## Table of density and mean nearest-neighbour distance for crystals that contain niobium

We calculated the density and mean nearest-neighbour distance of 19 crystals that contain niobium with PBE, using VASP, and collected the results in this table. The mean atomic mass column comes straight from the chemical formula, not from the calculations.

| crystal | structure | density (g/cm³) | mean atomic mass (u) | mean nearest-neighbour distance (Å) |
|---|---|---|---|---|
| NbNi6Mo | P2_1/m | 9.3 | 67.6 | 2.511 |
| Nb2MoN3 | P-3m1 | 8.5 | 54.0 | 2.190 |
| ZrHfTaNbO8 | Cmm2 | 7.4 | 56.0 | 2.050 |
| NbV2BC2 | P3m1 | 6.3 | 38.3 | 2.133 |
| Ta2Nb2W | Fmm2 | 13.7 | 146.3 | 2.804 |
| TaNb2VS8 | Cmmm | 4.7 | 56.2 | 2.396 |
| YNbZnCo | Amm2 | 7.0 | 76.5 | 2.615 |
| Ta3Nb4N7 | I4/mmm | 11.1 | 72.3 | 2.192 |
| ZrNbZn2 | P4mm | 7.5 | 78.7 | 2.775 |
| ScNbO4 | P2_1 | 5.0 | 33.6 | 2.012 |
| NbV2RuO8 | C2/m | 5.5 | 35.3 | 1.945 |
| YNbV5Sn6 | Cmm2 | 7.6 | 88.4 | 2.822 |
| Nb4SiCN2 | I4/mmm | 7.3 | 55.0 | 2.261 |
| HfTi2Nb2N5 | R3m | 8.4 | 53.0 | 2.182 |
| Ti3Nb | Imm2 | 5.6 | 59.1 | 2.756 |
| NbAg2BiO6 | R-3 | 7.7 | 61.4 | 2.085 |
| Nb2SnC | P6_3/mmc | 8.2 | 79.1 | 2.402 |
| TaNbGa2Fe4 | R-3m | 10.2 | 79.6 | 2.559 |
| TaNb3P4 | Pm | 7.0 | 72.9 | 2.451 |

Among these, YNbV5Sn6 has the largest mean nearest-neighbour distance (2.822 Å) and NbV2RuO8 has the smallest mean nearest-neighbour distance (1.945 Å). There is a general tendency here: the mean nearest-neighbour distance is mostly larger where the mean atomic mass is higher. Compare Nb2SnC with Ti3Nb. Although the mean atomic mass of Nb2SnC is higher (79.1 u against 59.1 u), its mean nearest-neighbour distance is smaller, at 2.402 Å against 2.756 Å.